This table holds calculated distance to the site's neighbours and change in volume per atom for 10 point defects in crystals that contain gallium. The method was TPSS, and the program was VASP 6.6.1.

```
crystal        crystal structure                                                               defect  mean distance to neighbours (Å)  change in volume (%)
Al2GaInSb2As2                 Pm  Pb-doped, +1.2% biaxial strain in the (001) plane, cell of 32 atoms                            2.897                   0.7
Ga5Sb4P                      R3m                                                               20% Ge                            2.730                   2.3
GaSb                 zinc blende                                                             12.5% Ta                            2.711                   2.0
Ga2In2As3P                   R3m                                           Sn-doped, cell of 32 atoms                            2.699                   1.3
Ga6InSb7                    Imm2                                                             14.3% Se                            2.607                  -0.4
GaInAsP                     P3m1                                                               25% Hg                            2.588                  -0.6
Ga2SbAs                      R3m                                                               25% Si                            2.531                  -0.7
Al2GaP2N                    P3m1                                           Hg-doped, cell of 24 atoms                            2.481                   2.1
Al5Ga3N8                    P3m1                                                             16.7% Pb                            2.318                   3.9
Ga2InN3                   Cmc2_1                                                               25% Si                            1.823                  -1.7
```

Al5Ga3N8 with 16.7% Pb has the largest change in volume per atom in the table, 3.9 %. The smallest belongs to Ga2InN3 with 25% Si, with -1.7 %. Knowing the distance to the site's neighbours of a crystal here says little about its change in volume per atom. The 5 crystals that contain indium have a mean change in volume per atom of -0.1 %, the others one of 1.9 %.